**Outward shift of the neighbours, maximum shift of a host atom and defect formation energy computed for a set of point defects in crystals that contain phosphorus**

The table below lists the outward shift of the neighbours, maximum shift of a host atom and defect formation energy of 16 point defects in crystals that contain phosphorus, all calculated with PBE in GPAW.

```
crystal     crystal structure                                                                  defect  mean outward shift of neighbours (Å)  max. shift of a host atom (Å)  defect formation energy (eV)
KLi2PS4                 I-42m                                      Li-on-P antisite, cell of 32 atoms                                  -0.1                            0.9                          2.46
Al8AsP7                  Pmm2                              Al vacancy (site 5 of 6), cell of 31 atoms                                   0.4                            0.9                          4.20
Ga2AsP                    R3m                                            As vacancy, cell of 27 atoms                                  -0.2                            0.5                          3.03
ZnGeP2                  I-42d                                             P vacancy, cell of 31 atoms                                   0.1                            0.4                          1.94
Li2Zn2AsP                 R3m  As vacancy, +1.2% biaxial strain in the (0001) plane, cell of 23 atoms                                  -0.1                            0.4                          2.51
B2PN                      R3m                 P-on-B antisite (next to 3 N and 1 P), cell of 28 atoms                                   0.3                            0.4                          2.31
In2AsP                    R3m                               P vacancy (site 2 of 2), cell of 31 atoms                                  -0.1                            0.4                          2.29
TaP2                   I4/mmm                                             P vacancy, cell of 26 atoms                                   0.0                            0.4                         -0.55
AlIn2P3                  P3m1                                            Al vacancy, cell of 23 atoms                                   0.1                            0.3                          4.50
AlGa3P4                  P3m1                               P vacancy (site 3 of 4), cell of 31 atoms                                  -0.1                            0.2                          3.24
AlCuGe2P4                 I-4                                      P-on-Al antisite, cell of 32 atoms                                  -0.1                            0.1                          2.56
Li4Fe3MoP4               Amm2         Li vacancy (next to 3 Fe, 4 Li, 1 Mo and 5 P), cell of 23 atoms                                   0.0                            0.1                          1.48
BP                          –                                      B vacancy, sheet, cell of 31 atoms                                  -0.1                            0.1                          4.15
TaWMo5P7                 P3m1                              Mo vacancy (site 4 of 5), cell of 41 atoms                                  -0.1                            0.1                          2.27
Al2AsP                  P-4m2                                      As-on-P antisite, cell of 32 atoms                                   0.1                            0.1                          0.29
AlP               zinc blende                                            Al vacancy, cell of 53 atoms                                   0.0                            0.0                          3.66
```

In this table, the defect formation energy and the outward shift of the neighbours show no clear relation to each other. The P-on-B antisite in B2PN and the Mo vacancy in TaWMo5P7 have nearly the same defect formation energy, 2.31 eV and 2.27 eV, but clearly different values of the outward shift of the neighbours, 0.3 Å and -0.1 Å.

The defect energies refer to neutral defects, with atoms exchanged with the pure elements.